For 18 elemental crystals, the table gives the minimum optical phonon frequency, mean nearest-neighbour distance and density of states near the Fermi level as PBE calculations in GPAW 26.7.0 yield them.

| crystal | structure | min. optical phonon at Γ (cm⁻¹) | mean nearest-neighbour distance (Å) | DOS within 0.2 eV of the Fermi level (states/eV per atom) |
|---|---|---|---|---|
| Sc | hcp | 134.0 | 3.2126 | 2.02 |
| Ti | hcp | 133.4 | 2.8761 | 1.09 |
| Si | I4_1/amd | 132.4 | 2.5070 | 0.36 |
| Ni | hcp | 132.0 | 2.4832 | 2.04 |
| Ir | hcp | 119.6 | 2.7333 | 1.23 |
| Co | P6_3/mmc | 111.3 | 2.4868 | 0.91 |
| Sb | R-3m | 104.1 | 2.9423 | 0.06 |
| Rh | P6_3/mmc | 87.9 | 2.7160 | 1.59 |
| Al | P6_3/mmc | 79.4 | 2.8524 | 0.41 |
| Ge | I4_1/amd | 69.2 | 2.6922 | 0.41 |
| Pd | hcp | 64.1 | 2.7660 | 2.42 |
| Pd | P6_3/mmc | 50.9 | 2.7781 | 2.24 |
| Sn | I4_1/amd | 42.8 | 3.0647 | 0.50 |
| Tl | hcp | 31.3 | 3.4520 | 0.46 |
| K | hcp | 29.7 | 4.6572 | 0.74 |
| Cs | hcp | 14.0 | 5.4681 | 1.25 |
| In | P6_3/mmc | 13.7 | 3.3716 | 0.49 |
| Zn | P6/mmm | −39.0 | 2.6201 | 0.32 |

Pd (hcp) has the highest density of states near the Fermi level in the table, 2.42 states/eV per atom, and Sb the lowest, 0.06 states/eV per atom. Knowing the density of states near the Fermi level of a crystal here tells little about its minimum optical phonon frequency. With almost equal density of states near the Fermi level (1.23 states/eV per atom for Ir, 1.25 states/eV per atom for Cs), the two crystals still reach quite different values of minimum optical phonon frequency, 119.6 cm⁻¹ and 14.0 cm⁻¹. A minus sign in the phonon frequencies of this table indicates an imaginary frequency, which means the structure is not stable in this form.